## Table of crystals that contain arsenic with minimum direct gaps

For 11 crystals that contain arsenic I calculated the minimum direct gaps with PBEsol+SOC, using GPAW 26.7.0, and collected the results in the table below. Before these calculations, the structures had been relaxed with a different method, PBEsol. Unlike the other columns, the mean atomic mass is simply worked out from the formula. Keep in mind that calculations like these do not tell you whether all of these crystals can be made. Some of them exist only on paper.

| crystal | minimum direct gap (eV) | mean atomic mass (u) |
|---|---|---|
| KSnAs (P6_3mc) | 0.414 | 77.58 |
| AlBAs2 (P-4m2) | 0.469 | 46.91 |
| Al2InAs3 (Imm2) | 0.946 | 65.59 |
| Al4As3P (P-43m) | 1.138 | 45.46 |
| Al3GaAs2P2 (Pm) | 1.148 | 45.31 |
| Al5GaAs6 (Pmm2) | 1.219 | 54.51 |
| AlGaAsP (Pmm2) | 1.273 | 50.65 |
| AlGa5As2P4 (Cm) | 1.310 | 54.11 |
| Ga6AsP5 (P-4m2) | 1.348 | 54.01 |
| RbCaAs (P4/nmm) | 1.450 | 66.82 |
| Al3As2P (Imm2) | 1.456 | 43.63 |

Sorting by mean atomic mass doesn't put the minimum direct gap values in any recognisable order for this table. The mean minimum direct gap is 1.279 eV for the 6 crystals that contain phosphorus and 0.900 eV for all the others.